## Data set on crystals that contain titanium: effective hole mass and band gap

For 6 crystals that contain titanium, the effective hole mass and band gap were computed with optB86b-vdW using VASP, and the results are collected in the following table. Prior to these calculations, the structures had been relaxed using r2SCAN. Mean atomic masses were derived from the formulas and are not outputs of the calculations. Some of these crystals exist only on paper, and calculations of this kind do not indicate whether the others can be made.

```
crystal       structure  mean atomic mass (u)  hole mass (mₑ)  band gap (eV)
HfTiPb2O6        P4/mmm                  73.7           0.450           1.66
HfTiPb2O6          Amm2                  73.7           0.531           2.76
Ti2SnPb3O9           Cm                  65.3           0.657           2.34
Ti2Pt2SiGe          R3m                  97.8           0.708           0.90
TiZnCu2Se2S2       Fmm2                  57.8           0.909           0.40
TiSi3O8            P2/m                  21.7           1.595           1.18
```

The band gaps range from 0.40 eV for TiZnCu2Se2S2 to 2.76 eV for HfTiPb2O6 (Amm2). In general, the band gap is smaller where the effective hole mass is larger. This does not hold for HfTiPb2O6 (Amm2) compared with HfTiPb2O6 (P4/mmm). With a larger effective hole mass, 0.531 mₑ versus 0.450 mₑ, HfTiPb2O6 (Amm2) nonetheless has a larger band gap, 2.76 eV versus 1.66 eV. The 3 crystals that contain lead have a mean band gap of 2.25 eV, against 0.83 eV for the rest.